## Crystals that contain oxygen: computed band gaps

Listed below are the band gaps of 9 crystals that contain oxygen. The values were calculated with the unnamed plane-wave code at the r2SCANh level. The crystal structures had been relaxed beforehand with HSE06. The mean atomic mass is not a calculated result but follows directly from the chemical formula.

```
crystal              band gap (eV)  mean atomic mass (u)
WO3 (Pbcn)                     2.6                 57.96
AlInCu2O4 (P2/m)               2.2                 41.61
ScInO3 (Pmn2_1)                3.8                 41.55
SrO2 (I4/mmm)                  4.3                 39.87
Al2GaInCu4O8 (C2/m)            2.4                 38.79
YScO3 (Pmn2_1)                 3.5                 36.37
AlGaCu2O4 (P2/m)               2.7                 35.97
ScGaO3 (Pmn2_1)                4.5                 32.54
ScTiO3 (Pmn2_1)                0.8                 28.16
```

For the crystals considered here, band gap and mean atomic mass vary largely independently of each other. The band gaps range from 0.8 eV for ScTiO3 to 4.5 eV for ScGaO3.